Calculated values of effective hole mass, lattice parameter a and minimum optical phonon frequency across crystals with the half-Heusler structure

The table below lists the calculated effective hole mass, lattice parameter a and minimum optical phonon frequency of 12 crystals with the half-Heusler structure. All values were obtained with PBEsol in Quantum ESPRESSO.

| crystal | hole mass (mₑ) | a (Å) | min. optical phonon at Γ (cm⁻¹) |
|---|---|---|---|
| CaHF | 2.174 | 5.3868 | 260 |
| TiNiSi | 1.139 | 5.5163 | 304 |
| ZrCoP | 1.212 | 5.6388 | 265 |
| TiPdGe | 0.836 | 5.8852 | 208 |
| LiAgS | 0.252 | 5.8964 | 152 |
| TaRuAs | 0.624 | 5.9077 | 181 |
| HfRhAs | 0.233 | 6.0241 | 179 |
| ScPdAs | 0.212 | 6.0562 | 185 |
| TiIrSb | 0.574 | 6.1057 | 195 |
| TaInPt | 0.243 | 6.1937 | 152 |
| NbRhPb | 0.427 | 6.2163 | 162 |
| TiInAu | 0.961 | 6.2523 | 168 |

Crystals with a larger lattice parameter a tend to have a lower minimum optical phonon frequency. The trend does not hold for TiIrSb and LiAgS. Although the lattice parameter a of TiIrSb, 6.1057 Å, is larger than that of LiAgS, 5.8964 Å, its minimum optical phonon frequency is higher, at 195 cm⁻¹ against 152 cm⁻¹. TiInAu and TaInPt likewise do not follow the pattern: with a lattice parameter a of 6.2523 Å, TiInAu lies above TaInPt at 6.1937 Å, but the minimum optical phonon frequency of TiInAu, 168 cm⁻¹, is higher than the 152 cm⁻¹ found for TaInPt. The values of the lattice parameter a span from 5.3868 Å, found for CaHF, to 6.2523 Å, found for TiInAu.